## Calculated surface energy and mean nearest-neighbour distance for films that contain potassium

This table covers 9 films that contain potassium. Their surface energy and mean nearest-neighbour distance were calculated in UPET at the PET-OMat-S level.

```
crystal,crystal structure,film,surface energy (J/m²),mean nearest-neighbour distance (Å)
K2WCl6(111),Fm-3m,5.8 Å,0.042,2.5911
K2PdC2(11-20),P-3m1,10.4 Å,0.294,2.0568
KMgAs(11-20),P6_3mc,6.7 Å,0.384,2.7720
KSb(010),P2_1/c,17.7 Å,0.240,3.2164
K2BrCl(110),P4/mmm,9.8 Å,0.103,3.2188
K2PtC2(11-20),P-3m1,5.1 Å,0.256,2.0355
KLaAl8(010),C2/m,6.6 Å,0.762,2.8047
KLiNb2Se4(11-20),P-3m1,5.3 Å,0.743,2.6456
KFeSe2(001),C2/c,5.2 Å,0.359,2.5368
```

Of all entries, KLaAl8(010) has the highest surface energy, at 0.762 J/m², and K2WCl6(111) the lowest, at 0.042 J/m². Here the mean nearest-neighbour distance does not follow the surface energy in any obvious way.